I calculated minimum direct gap, layer spacing and mean nearest-neighbour distance for 15 sheets that contain sulfur with PBE+D3(BJ), using the unnamed plane-wave code. The results are collected in the table below.

| crystal | form | minimum direct gap (eV) | layer spacing (Å) | mean nearest-neighbour distance (Å) |
|---|---|---|---|---|
| SiSeS | 3 layers | 0.954 | 5.890 | 2.37 |
| GeSn2Se5S | 3 layers | 0.336 | 5.984 | 2.60 |
| WMo2S6 | 3 layers | 1.004 | 6.024 | 2.40 |
| WMoS4 | 4 layers | 1.493 | 6.031 | 2.40 |
| NbReMoS6 | 2 layers | 1.211 | 6.038 | 2.40 |
| W2MoS6 | 2 layers | 1.623 | 6.050 | 2.40 |
| W3Se2S4 | 3 layers | 1.129 | 6.171 | 2.43 |
| Mo3Se5S | 3 layers | 1.085 | 6.318 | 2.48 |
| Nb2SeS3Br4 | 3 layers | 1.187 | 6.404 | 2.43 |
| Al2SeS | 3 layers | 2.462 | 8.007 | 2.38 |
| In4TeSeS2 | 3 layers | 0.876 | 8.404 | 2.60 |
| GaInTeS | turned 180°, S over Te | 0.886 | 8.905 | 2.60 |
| Bi4SeS5 | 2 layers | 0.626 | 9.262 | 2.79 |
| Sb4Te3S3 | 2 layers | 0.333 | 9.725 | 2.77 |
| Sb4Te4SeS | 2 layers | 0.511 | 9.922 | 2.84 |

I find the largest layer spacing for Sb4Te4SeS (9.922 Å) and the smallest for SiSeS (5.890 Å). Crystals with a larger layer spacing mostly have a larger mean nearest-neighbour distance as well. This does not hold for Al2SeS and GeSn2Se5S. Although Al2SeS has the larger layer spacing (8.007 Å against 5.984 Å), its mean nearest-neighbour distance of 2.38 Å is smaller than that of GeSn2Se5S, 2.60 Å. Among the entries, 4 crystals contain tellurium. Their mean layer spacing comes to 9.239 Å, while the remaining crystals give 6.562 Å.